**Computed mean nearest-neighbour distance and maximum atomic spin moment for crystals that contain oxygen**

Listed here are 9 crystals that contain oxygen together with their mean nearest-neighbour distance and maximum atomic spin moment, which were computed with LDA using the unnamed plane-wave code.

| crystal | structure | mean nearest-neighbour distance (Å) | max. spin moment of an atom (μB) |
|---|---|---|---|
| Sr2Cu3Cl2O4 | I4/mmm | 2.214 | 0.301 |
| LiMoPO5 | Pnma | 1.680 | 0.758 |
| TiVO3 | R3c | 1.949 | 0.850 |
| TiNbV2O8 | Imm2 | 1.902 | 0.975 |
| TaVO4 | Cmmm | 1.962 | 1.264 |
| SrCoO2 | P3_121 | 1.978 | 2.112 |
| BiFeO3 | R3c | 2.001 | 2.161 |
| NaCrO2 | C2/m | 2.051 | 2.198 |
| AlFe2BiO6 | R3 | 1.926 | 3.290 |

The maximum atomic spin moment and the mean nearest-neighbour distance show no clear relation to each other in this table. Of all the crystals in the table, AlFe2BiO6 shows the largest maximum atomic spin moment (3.290 μB) and Sr2Cu3Cl2O4 the smallest (0.301 μB).